# Point defects in crystals that contain indium: change in volume per atom, distance to the site's neighbours and substitution energy

Values of change in volume per atom, distance to the site's neighbours and substitution energy for 13 point defects in crystals that contain indium are given below. They were computed with VASP using r2SCAN.

```
crystal      crystal structure                      defect  change in volume (%)  mean distance to neighbours (Å)  substitution energy (eV)
GaIn2Te3                 P-3m1   I-doped, cell of 24 atoms                  2.41                           3.2747                       0.0
ScAl2InS6                   R3  Hg-doped, cell of 40 atoms                  2.06                           2.9299                       4.0
Al5InSb3As3               P3m1  Pb-doped, cell of 48 atoms                  0.99                           2.7744                       1.5
AlIn2Sb2As                P3m1  Zn-doped, cell of 24 atoms                 -0.89                           2.6251                       0.4
AlGaIn2As4                P3m1  Si-doped, cell of 32 atoms                  0.21                           2.4685                       1.9
ScIn3O6                     R3  Ca-doped, cell of 40 atoms                  1.56                           2.3130                       4.4
ScZr2InN4                  R3m  Ga-doped, cell of 32 atoms                 -1.44                           2.2410                      -0.2
AlInO3                P6_3/mmc   P-doped, cell of 30 atoms                  5.17                           2.2380                       7.8
GaInN2                   I-42d  Pb-doped, cell of 32 atoms                  3.19                           2.2142                       3.6
AlGa3In4N8                P3m1  Sn-doped, cell of 48 atoms                  0.30                           2.0743                       0.7
Na3InO2                   Pmmm  Cd-doped, cell of 24 atoms                  0.40                           2.0084                       0.2
AlIn2N3                   P3m1  Ge-doped, cell of 24 atoms                  1.44                           2.0080                       3.3
Mg2InSbN4               Pmn2_1  As-doped, cell of 32 atoms                 -2.08                           1.8257                      -0.5
```

Of all entries, P-doped AlInO3 has the highest substitution energy, at 7.8 eV, and As-doped Mg2InSbN4 the lowest, at -0.5 eV. A higher substitution energy mostly goes with a larger change in volume per atom.

Si-doped AlGaIn2As4 departs from the tendency relative to I-doped GaIn2Te3: substitution energy 1.9 eV against 0.0 eV, change in volume per atom 0.21 % against 2.41 %. Its change in volume per atom is thus smaller although its substitution energy is higher. Mean substitution energy: 4.1 eV for the 3 crystals that contain oxygen, 1.5 eV for the rest. Defect energies are for neutral defects, with atoms exchanged with the pure elements.